Here are 6 titanium-doped crystals that contain selenium. Their substitution energy and change in volume per atom were calculated with rev-vdW-DF2 in VASP.

| crystal | crystal structure | defect | substitution energy (eV) | change in volume (%) |
|---|---|---|---|---|
| ZrHfTe2Se2 | P-3m1 | Ti-doped, cell of 24 atoms | 0.32 | -1.3 |
| SnSe2 | CdI2 type | Ti-doped, cell of 27 atoms | -1.75 | -1.6 |
| VSbSe4 | P-6m2 | Ti-doped, +2% biaxial strain in the (0001) plane, cell of 24 atoms | -1.17 | -0.5 |
| ZrSe2 | CdI2 type | Ti-doped, cell of 27 atoms | 0.83 | -1.5 |
| PtSe2 | CdI2 type | Ti-doped, cell of 27 atoms | -1.56 | 1.8 |
| YNbSe4 | P2/m | Ti-doped, cell of 24 atoms | -0.68 | -0.3 |

Ti-doped ZrSe2 has the highest substitution energy (0.83 eV), Ti-doped SnSe2 the lowest (-1.75 eV). There is no clear relation between the substitution energy and the change in volume per atom in this table. These are neutral defects. Atoms added or removed are taken from or put into the pure elements.